Lattice parameter a and minimum direct gap of crystals of space group P4/nmm that contain oxygen

Here are the lattice parameter a and minimum direct gap of 8 crystals of space group P4/nmm that contain oxygen, as obtained from rev-vdW-DF2 calculations with VASP.

\begin{tabular}{lrr}
\hline
crystal & a (Å) & minimum direct gap (eV) \\
\hline
WO3 & 5.3487 & 0.482 \\
Bi2Te2O & 4.2180 & 0.678 \\
CdPbO2 & 4.1525 & 1.673 \\
BiIO & 4.0142 & 1.762 \\
ZnPtO2 & 4.0010 & 0.811 \\
Sn2PbO3 & 3.8986 & 1.428 \\
SnO & 3.8457 & 2.042 \\
LiHO & 3.5285 & 4.140 \\
\hline
\end{tabular}

LiHO sits at the low end with a lattice parameter a of 3.5285 Å, and WO3 at the high end with 5.3487 Å. The minimum direct gap and the lattice parameter a tend to move in opposite directions in this table. The trend breaks for CdPbO2 and ZnPtO2. Although CdPbO2 has the larger minimum direct gap of the two (1.673 eV and 0.811 eV), its lattice parameter a is larger, at 4.1525 Å against 4.0010 Å.